Table of crystals that contain antimony with estimated Vickers hardness and formation energy

The table lists the estimated Vickers hardness and formation energy of 10 crystals that contain antimony. All values were calculated with PBE in VASP 6.6.1.

| crystal | estimated Vickers hardness (GPa) | formation energy (eV/atom) |
|---|---|---|
| InSb (wurtzite) | 2.9 | −0.11 |
| In5Sb4As (I-4m2) | 3.0 | −0.13 |
| Al3Ga2InSb6 (P31m) | 4.0 | −0.15 |
| Al3GaSb4 (P-43m) | 4.4 | −0.16 |
| GaIn3SbP3 (R3m) | 4.4 | −0.18 |
| Ga4Sb3As (P-43m) | 4.7 | −0.19 |
| Al3Ga3Sb3AsP2 (P31m) | 5.3 | −0.27 |
| Al2SbAs (Pmm2) | 5.1 | −0.30 |
| Al2SbP (P3m1) | 5.2 | −0.30 |
| Al4SbAsP2 (Cm) | 6.0 | −0.42 |

- As a rule, a higher formation energy goes with a lower estimated Vickers hardness in this table.
- Compare Al3Ga3Sb3AsP2 with Al2SbAs. Al3Ga3Sb3AsP2 has a formation energy of −0.27 eV/atom, Al2SbAs one of −0.30 eV/atom. Still, Al3Ga3Sb3AsP2 has a higher estimated Vickers hardness, with 5.3 GPa against 5.1 GPa.
- The estimated Vickers hardness ranges from 2.9 GPa for InSb to 6.0 GPa for Al4SbAsP2.

Not every crystal here has been made. These calculations cannot tell which ones can be. Some are known only from calculations.